Formation energy and volume per atom across crystals that contain copper

The table covers 13 crystals that contain copper. Each row gives the formation energy and volume per atom as calculated with PET-OMat-S in UPET 0.3.1.

```
crystal            formation energy (eV/atom)  volume per atom (Å³)
Cu5Ru2 (R-3m)                            0.18                12.590
TiNi3Cu3W (Pmm2)                         0.09                12.615
Co5CuSn2 (Pmm2)                          0.09                13.161
Cu5AgPtIr (Pmm2)                         0.02                13.405
ZrCu4Pd3 (Im-3m)                        −0.15                14.349
CuPt (Amm2)                              0.03                14.666
Cu2SiAsP (P4mm)                          0.20                16.358
Cu3TeSe (P4mm)                          −0.09                18.123
In2NiCu (C2/m)                          −0.10                18.190
CoCu2AuSn4 (P3m1)                       −0.07                19.651
CuBiS2 (R-3m)                           −0.16                19.967
BeCu2SnSe4 (Ama2)                       −0.34                22.211
InCuTe2 (I-42d)                         −0.28                31.174
```

There is a tendency for the formation energy to be lower where the volume per atom is larger. The trend breaks for Cu2SiAsP and Cu5AgPtIr. Although Cu2SiAsP has the larger volume per atom of the two (16.358 Å³ and 13.405 Å³), its formation energy is higher, at 0.20 eV/atom against 0.02 eV/atom. InCuTe2 has the largest volume per atom in the table at 31.174 Å³, and Cu5Ru2 the smallest volume per atom at 12.590 Å³.